For 15 crystals that contain magnesium, the formation energy and band gap were determined by calculation. The method was PBEsol and the code was GPAW.

```
crystal,structure,formation energy (eV/atom),band gap (eV)
Mg6ZnCdO8,Cm,-2.29,2.07
Mg4ZnCdO6,Cm,-2.18,2.16
MgTi2Se2S2,C2/m,-1.34,0.00
MgPbSe2,R-3m,-0.86,0.61
SrMg2Sb2,P-3m1,-0.77,0.90
Mg4TiN4,P-43m,-0.64,2.34
CaMgScGe2,Cmmm,-0.63,0.00
Mg3Sn,P6_3/mmc,-0.14,0.00
LuMgAgB6,Amm2,-0.13,0.00
CaMg,CsCl type,-0.09,0.00
MgIn2,C2/m,-0.08,0.00
MgZn2,C2/c,-0.02,0.00
Mg7Al,P-6m2,0.02,0.00
Mg3Sc,Imm2,0.02,0.00
MgSnP2C2,Pmm2,0.33,0.00
```

Of the crystals considered, MgSnP2C2 has the highest formation energy, at 0.33 eV/atom, whereas Mg6ZnCdO8 has the lowest, at -2.29 eV/atom. On the whole, the data show an inverse tendency, with a smaller band gap mostly found alongside a higher formation energy. Comparing Mg4TiN4 with MgTi2Se2S2 illustrates a departure from the trend. With a formation energy of -0.64 eV/atom against -1.34 eV/atom, Mg4TiN4 might be expected to follow the pattern, yet its band gap of 2.34 eV is larger than the 0.00 eV found for MgTi2Se2S2. A mean formation energy of -1.50 eV/atom is obtained for the 3 crystals that contain zinc, as opposed to -0.36 eV/atom for the rest of the set. Despite an almost identical formation energy, at -0.64 eV/atom for Mg4TiN4 and -0.63 eV/atom for CaMgScGe2, the two crystals differ markedly in band gap: 2.34 eV against 0.00 eV.

As is typical of PBEsol, the calculated band gaps are expected to lie below experimental values.